### Crystals of space group C2/m: effective hole mass, density, volume per atom and band gap

Here you will find 12 crystals of space group C2/m, each with its effective hole mass, density, volume per atom and band gap. None of these values are measured. They come from LAK calculations run in VASP.

```
crystal    hole mass (mₑ)  density (g/cm³)  volume per atom (Å³)  band gap (eV)
Pb2TeO5              1.52              7.2                18.007          2.074
MoPb2O5              2.08              6.9                17.859          3.140
ZnSn2O3              1.05              5.7                17.101          1.589
Sr2BiSbO6            1.07              6.6                15.077          2.875
La2LuAlO6            1.41              7.3                13.100          4.343
ZrHf3O8              2.00              8.2                12.751          4.283
HfTiSn2O8            1.72              6.8                11.999          2.695
Zr2SiGeO8            1.83              5.2                10.914          1.980
Hf2SiGeO8            1.77              7.6                10.652          2.423
SiGeSn2O8            1.44              6.2                10.413          2.414
Ti2SiGeO8            1.79              4.6                 9.707          1.697
SiGe3O8              1.32              5.7                 9.030          3.379
```

MoPb2O5 has the largest effective hole mass in the table, at 2.08 mₑ. The smallest effective hole mass belongs to ZnSn2O3, at 1.05 mₑ. The density and the effective hole mass do not follow each other in any clear way here. Averaging the effective hole mass over the 3 crystals that contain hafnium gives 1.83 mₑ. The same average over the other crystals gives 1.50 mₑ. Moving one element down a group of the periodic table gives Ti2SiGeO8 1.79 mₑ, Zr2SiGeO8 1.83 mₑ, Hf2SiGeO8 1.77 mₑ. Here the effective hole mass shows no steady trend. Not every crystal here is known to be makeable. These calculations cannot show that, and some of the entries exist only on paper.